Calculated net spin moments per atom of crystals that contain oxygen

For 13 crystals that contain oxygen, the net spin moments per atom were calculated with PBE. The calculations were run in SIESTA 5.4.2, and the results are collected in the table below. The structures were not relaxed at the level used here. They were relaxed beforehand with PBEsol. The mean atomic mass is determined by the formula and does not depend on the calculations.

| crystal | structure | net moment per atom (μB) | mean atomic mass (u) |
|---|---|---|---|
| ZrHf2V2O10 | R3m | 0.133 | 47 |
| NbVIr2O8 | Pmmm | 0.058 | 55 |
| MgCoO2 | R-3m | 0.750 | 29 |
| Zr2HfMoO8 | Pmm2 | 0.167 | 49 |
| Ba2LaIrO6 | R-3 | 0.200 | 70 |
| ZnIn4NiO8 | F-43m | 0.143 | 51 |
| VFeSb2O6 | R3 | 0.556 | 45 |
| TiV2MoO8 | Cm | 0.306 | 31 |
| Sr2MnAlO5F | Pmmm | 0.303 | 36 |
| Fe2CoO4 | spinel | 0.714 | 34 |
| Ti2NbMoO8 | C2/m | 0.156 | 34 |
| ZrNb2MoO8 | Pmm2 | 0.152 | 42 |
| NbV2WO8 | Cmm2 | 0.233 | 42 |

- A larger net spin moment per atom usually goes together with a lower mean atomic mass in this table.
- The tendency does not hold for VFeSb2O6 and Ti2NbMoO8. Of the two, VFeSb2O6 has the larger net spin moment per atom, at 0.556 μB compared with 0.156 μB. Its mean atomic mass, however, is higher: 45 u compared with 34 u.
- Among the 4 entries that contain niobium, the mean net spin moment per atom is 0.150 μB. Among the other entries, it is 0.364 μB.